**Crystals that contain oxygen: band gap and volume per atom**

We ran PBE calculations in SIESTA for 14 crystals that contain oxygen. The table shows the resulting band gap and volume per atom.

```
crystal    structure  band gap (eV)  volume per atom (Å³)
CrW2O9          Cmmm            0.0                  14.6
MgCdO2        P4/mmm            0.3                  12.1
Ca2TiTaO6     P4/mmm            0.0                  12.5
Sc2NbO5       Cmc2_1            0.0                  13.4
KCaCO3F        P-6m2            4.5                  14.8
Zn2SO           P3m1            0.0                  16.2
Li8HfO6          R-3            5.3                   9.2
Ti2CO6          C222            3.1                  15.3
WMo2O9         P-3m1            0.0                  14.0
BaSrZr2O6      Fm-3m            3.1                  14.9
AlBi3O6           R3            2.2                  14.8
LiGaO2          R-3m            3.6                   9.3
LuScO3        I4/mcm            0.8                  13.5
LiInO           C2/m            0.0                  17.3
```

We see no clear link between the band gap and the volume per atom here.

With PBE, band gaps usually come out smaller than measured.